The table below gives the band gaps of 10 crystals that contain phosphorus, calculated with PBE0@PBE in GPAW. For the structures themselves, I relied on an earlier relaxation with PBEsol. The mean atomic mass is simply derived from the formula and is not a calculated result.

| crystal | mean atomic mass (u) | band gap (eV) |
|---|---|---|
| Cs4HgP2 (R-3m) | 113.45 | 2.150 |
| LuGaAsP (Pmm2) | 87.65 | 1.582 |
| Al3Sb2P (Imm2) | 59.24 | 2.178 |
| Ga3InP4 (P-43m) | 55.99 | 2.681 |
| Mg2PI (R3m) | 51.62 | 2.523 |
| Na4HgP2 (R-3m) | 50.64 | 2.289 |
| B2SbP (R3m) | 43.59 | 1.563 |
| GaAlP2 (F-43m) | 39.66 | 2.861 |
| Al6AsP5 (Cm) | 32.64 | 2.863 |
| NaPCO (R3m) | 20.49 | 4.266 |

The mean atomic mass and the band gap tend to move in opposite directions: crystals with a higher mean atomic mass mostly show a smaller band gap. An exception can be seen in Al3Sb2P, whose mean atomic mass (59.24 u) is higher than that of B2SbP (43.59 u), while its band gap (2.178 eV) is larger than that of B2SbP (1.563 eV). At 4.266 eV, the band gap of NaPCO is the largest in the table. That of B2SbP, at 1.563 eV, is the smallest.